### Crystals that contain strontium: densities of states near the Fermi level

Calculated values of densities of states near the Fermi level for 6 crystals that contain strontium are collected in the table. The calculations used r2SCAN in VASP 6.6.1. The crystal structures were relaxed beforehand with another method, PBEsol. Unlike the other columns, the mean atomic mass comes from the formula, not from the calculations.

```
crystal,structure,DOS within 0.2 eV of the Fermi level (states/eV per atom),mean atomic mass (u)
SrScB4C4,P4/m,0.1,22.39
Sr2ScVO6,P4/mmm,0.1,36.71
SrAl2Si2,P-3m1,0.1,39.55
Sr2TiNbO6,P4/mmm,0.2,41.20
SrSnP,P4/nmm,0.3,79.10
Ba3Sr,P6_3/mmc,1.5,124.90
```

In most cases, the mean atomic mass is higher where the density of states near the Fermi level is higher.